# Point defects in crystals that contain carbon compared by distance to the site's neighbours, substitution energy and density of states near the Fermi level

The table lists the distance to the site's neighbours, substitution energy and density of states near the Fermi level of 14 point defects in crystals that contain carbon, calculated with PBEsol in Quantum ESPRESSO.

| crystal | crystal structure | defect | mean distance to neighbours (Å) | substitution energy (eV) | DOS within 0.4 eV of the Fermi level (states/eV per atom) |
|---|---|---|---|---|---|
| Si3Ge2C | P3m1 | P-doped, cell of 24 atoms | 2.29 | -0.5 | 0.18 |
| Si3C | P-4m2 | Co-doped, cell of 32 atoms | 1.99 | -0.9 | 0.23 |
| Hf5C2N3 | R-3m | P-doped, cell of 30 atoms | 2.45 | 3.0 | 0.24 |
| HfTaC2 | R-3m | Zr-doped, cell of 28 atoms | 2.30 | 0.1 | 0.27 |
| Ti3NbC4 | Pmmm | Si-doped, cell of 32 atoms | 2.34 | 3.2 | 0.28 |
| TaC | rock salt | P-doped, cell of 32 atoms | 2.41 | 1.8 | 0.30 |
| TiTaC2 | R-3m | P-doped, cell of 28 atoms | 2.36 | 1.4 | 0.31 |
| Ti2CN | P4/mmm | Ge-doped, cell of 32 atoms | 2.31 | 4.3 | 0.34 |
| HfNb2CN2 | P-3m1 | Ta-doped, cell of 24 atoms | 2.21 | 1.8 | 0.38 |
| ZrNb2CN2 | Immm | Hf-doped, cell of 30 atoms | 2.22 | -0.1 | 0.40 |
| TiVCN | R3m | Hf-doped, cell of 28 atoms | 2.17 | 0.4 | 0.42 |
| Nb2InC | P6_3/mmc | Al-doped, cell of 32 atoms | 3.06 | -0.1 | 0.43 |
| NbWSiC | Pmm2 | As-doped, cell of 32 atoms | 2.81 | 0.1 | 0.43 |
| Ti2C | I4_1/amd | N-doped, cell of 24 atoms | 2.07 | -2.2 | 0.52 |

No consistent trend connects the densities of states near the Fermi level to the substitution energies in this set. At 0.52 states/eV per atom, the density of states near the Fermi level of N-doped Ti2C is the highest in the table. At 0.18 states/eV per atom, that of P-doped Si3Ge2C is the lowest.

Only neutral defects are considered, and the reference for exchanged atoms is the pure elements.